I used GPAW with r2SCAN to calculate the band gaps of 11 crystals that contain sulfur. The table collects the results. For the structures I relied on a prior relaxation with r2SCAN+D3(BJ). I did not calculate the mean atomic mass. It follows directly from the formula of each crystal.

| crystal | structure | band gap (eV) | mean atomic mass (u) |
|---|---|---|---|
| NbMoS4 | P-6m2 | 0.00 | 53 |
| Sn2Se3S | P2_1/m | 1.03 | 84 |
| In4Te2SeS | Cm | 0.56 | 103 |
| TaSnS4 | P-3m1 | 0.00 | 71 |
| W2SeS3 | P3m1 | 0.98 | 90 |
| Bi2S2ICl | Pmn2_1 | 2.14 | 107 |
| Sn2Se3S | Pc | 1.04 | 84 |
| Al8Te4Se3S | P3m1 | 1.26 | 62 |
| Pt2TeSeS2 | P3m1 | 0.00 | 110 |
| NbW2MoTe3S5 | Pm | 0.00 | 92 |
| HfPtSe2S2 | Pm | 0.80 | 99 |

Knowing the band gap of a crystal in this table tells little about its mean atomic mass. These results say nothing about whether each crystal can be made. Some of the crystals have so far been described only on paper.